Calculations with EAM in LAMMPS gave the density and mean nearest-neighbour distance of 16 crystals of space group Fmmm, which the table reports. The mean atomic mass follows from the chemical formula and is not a result of the calculations.

| crystal | density (g/cm³) | mean nearest-neighbour distance (Å) | mean atomic mass (u) |
|---|---|---|---|
| Fe3Co2 | 8.295 | 2.453 | 57.1 |
| Fe3Ni2 | 8.406 | 2.427 | 57.0 |
| TiMo4 | 8.986 | 2.716 | 86.3 |
| FeMo2 | 9.521 | 2.588 | 82.6 |
| WMo4 | 12.000 | 2.730 | 113.5 |
| TaMo2 | 12.684 | 2.742 | 124.3 |
| Ti2W3 | 12.970 | 2.745 | 129.5 |
| WMo2 | 13.196 | 2.735 | 125.2 |
| W3Mo2 | 15.632 | 2.737 | 148.7 |
| TiW4 | 16.067 | 2.730 | 156.6 |
| W5Mo2 | 16.671 | 2.737 | 158.7 |
| NiW4 | 17.305 | 2.654 | 158.8 |
| W4Mo | 17.424 | 2.739 | 166.3 |
| Ta3W2 | 17.748 | 2.768 | 182.1 |
| Ta2W3 | 18.262 | 2.751 | 182.7 |
| TaW2 | 18.464 | 2.746 | 182.9 |

Across the table, the density mostly increases with the mean atomic mass. The tendency does not hold for Fe3Co2 compared with Fe3Ni2. Although the mean atomic mass of Fe3Co2 is higher, at 57.1 u against 57.0 u, its density of 8.295 g/cm³ is lower than the 8.406 g/cm³ of Fe3Ni2.

The 3 crystals that contain iron have a mean density of 8.741 g/cm³, the others a mean of 15.185 g/cm³. In the table, the density of TaW2 (18.464 g/cm³) is the highest, and that of Fe3Co2 (8.295 g/cm³) the lowest.